## A table of films with (11-20) faces that contain selenium: ionisation energy and band gap

Using PBEsol+D3(BJ) in GPAW, we calculated the ionisation energy and band gap of 8 films with (11-20) faces that contain selenium, and the results are collected in the table below. Each structure had first been relaxed with r2SCAN, a separate method from that used for the calculations themselves.

\begin{tabular}{lrrrr}
\hline
crystal & crystal structure & film & ionisation energy (eV) & band gap (eV) \\
\hline
CdSe(11-20) & wurtzite & 4.3 Å & 5.9 & 2.34 \\
Zn2TeSe(11-20) & P3m1 & 8.4 Å & 5.6 & 1.90 \\
ZnHgTeSe(11-20) & P3m1 & 8.6 Å & 5.5 & 1.12 \\
ZnCdSe2(11-20) & P3m1 & 8.2 Å & 5.8 & 1.72 \\
ZnBeCdSe3(11-20) & P3m1 & 7.9 Å & 5.8 & 1.92 \\
CdHgSeS(11-20) & P3m1 & 8.5 Å & 5.8 & 1.23 \\
MgBeSe2(11-20) & P3m1 & 9.7 Å & 5.8 & 2.86 \\
Zn3SeS2(11-20) & P3m1 & 3.9 Å & 6.0 & 2.71 \\
\hline
\end{tabular}

Of all the crystals here, Zn3SeS2(11-20) has the highest ionisation energy, at 6.0 eV, and ZnHgTeSe(11-20) the lowest ionisation energy, at 5.5 eV. The ionisation energy and the band gap move together for most of these crystals, a higher ionisation energy generally coming with a larger band gap. The comparison of CdSe(11-20) with MgBeSe2(11-20) goes against the trend. With 5.9 eV to 5.8 eV, CdSe(11-20) has the higher ionisation energy, but with 2.34 eV to 2.86 eV, its band gap is the smaller of the two.